Comparison of crystals of two elements by density of states near the Fermi level and Fermi velocity

For 11 crystals of two elements, the table gives the density of states near the Fermi level and Fermi velocity. These are calculated values, obtained with r2SCAN in GPAW. Be aware that the structures were not relaxed with the same method. The relaxation was done earlier with PBEsol. The mean atomic mass is not a calculated result. It follows directly from the chemical formula.

| crystal | structure | DOS within 0.2 eV of the Fermi level (states/eV per atom) | mean atomic mass (u) | mean Fermi velocity (×10⁵ m/s) |
|---|---|---|---|---|
| Sc2C | P-3m1 | 0.753 | 34 | 2.239 |
| LuH2 | fluorite | 0.178 | 59 | 7.779 |
| Fe3Pt | Cu3Au type | 0.937 | 91 | 3.310 |
| NbRu | WC type | 1.140 | 97 | 4.207 |
| Cd2Rh | P4/mmm | 0.329 | 109 | 7.973 |
| NaPb | P4/mmm | 0.427 | 115 | 11.137 |
| PtSn2 | fluorite | 0.302 | 144 | 9.627 |
| SiPb2 | fluorite | 0.436 | 147 | 8.204 |
| ScPt3 | Cu3Au type | 0.653 | 158 | 4.140 |
| NbPt2 | Immm | 0.512 | 161 | 6.569 |
| W3Mo | P2/m | 0.417 | 162 | 8.117 |

The density of states near the Fermi level spans a range from 0.178 states/eV per atom for LuH2 up to 1.140 states/eV per atom for NbRu, which mark the lowest and highest values in the set. Crystals with a higher Fermi velocity tend to have a lower density of states near the Fermi level, though the trend has exceptions. The trend does not hold for NaPb compared with LuH2. Although NaPb has the higher Fermi velocity, 11.137 ×10⁵ m/s against 7.779 ×10⁵ m/s, its density of states near the Fermi level of 0.427 states/eV per atom is higher than the 0.178 states/eV per atom of LuH2. Although the Fermi velocity of NbRu (4.207 ×10⁵ m/s) nearly matches that of ScPt3 (4.140 ×10⁵ m/s), the density of states near the Fermi level of NbRu is 1.140 states/eV per atom, well away from the 0.653 states/eV per atom of ScPt3.